We calculated the density and volume per atom for 10 crystals that contain palladium with MACE-MPA-0 in MACE 0.3.16, and the results are listed below. You do not need a calculation for the mean atomic mass: it comes straight from the formula.

```
crystal            mean atomic mass (u)  density (g/cm³)  volume per atom (Å³)
PdRu3Si4 (Amm2)                      65             8.03                  13.5
Co5Pd2 (R-3m)                        73             9.71                  12.4
PdBi (rock salt)                    158            11.19                  23.4
Pd3Pb2Se2 (R-3m)                    127             9.54                  22.2
In2AgAu6Pd (P3m1)                   163            12.89                  20.9
In7Pd3 (Im-3m)                      112             8.42                  22.2
NbPd7 (I4/mmm)                      105            11.18                  15.6
Pd3IrSi4 (Pm)                        78             8.79                  14.7
PdO (P4_2/mmc)                       61             7.83                  13.0
ZnPd (P4/mmm)                        86             9.86                  14.5
```

As a general tendency, the mean atomic mass is higher where the volume per atom is larger. The trend is not followed by Pd3Pb2Se2 and In2AgAu6Pd. The volume per atom of Pd3Pb2Se2 is larger (22.2 Å³, against 20.9 Å³ for In2AgAu6Pd), while the mean atomic mass of Pd3Pb2Se2, at 127 u, is lower than the 163 u of In2AgAu6Pd.